# Computed Young's modulus, elastic constant C11, formation energy and lattice parameter a of selected crystals with the half-Heusler structure

This table collects calculated Young's modulus, elastic constant C11, formation energy and lattice parameter a for 11 crystals with the half-Heusler structure. All values come from PET-OMat-S calculations carried out in UPET.

| crystal | Young's modulus (GPa) | C11 (GPa) | formation energy (eV/atom) | a (Å) |
|---|---|---|---|---|
| YPtSn | 42.45 | 118.4 | -1.02 | 6.6569 |
| NaZnP | 43.62 | 98.8 | -0.27 | 6.1442 |
| InCuSn | 51.35 | 93.9 | -0.01 | 6.4147 |
| AlGaCu | 84.06 | 116.7 | -0.14 | 5.7821 |
| CoRuSi | 86.93 | 205.2 | -0.02 | 5.4973 |
| InNiSn | 90.37 | 130.9 | -0.20 | 6.2317 |
| TaIrGe | 149.38 | 253.5 | -0.58 | 6.0241 |
| TiCoBi | 150.96 | 230.2 | -0.29 | 6.0323 |
| HfAlCu | 151.57 | 202.4 | -0.26 | 5.9865 |
| CoPdSi | 152.89 | 295.6 | -0.41 | 5.5048 |
| CoMoSi | 176.76 | 268.3 | -0.20 | 5.5459 |

Of the crystals listed, CoMoSi has the highest Young's modulus, at 176.76 GPa, and YPtSn the lowest, at 42.45 GPa. There is a general tendency for the elastic constant C11 to be higher in crystals with a higher Young's modulus. One exception is InCuSn: its Young's modulus of 51.35 GPa is higher than the 42.45 GPa of YPtSn, but its elastic constant C11, 93.9 GPa, is lower than that of YPtSn, 118.4 GPa. Among the entries, 3 crystals contain tin. Their mean Young's modulus is 61.39 GPa, while that of the others is 124.52 GPa.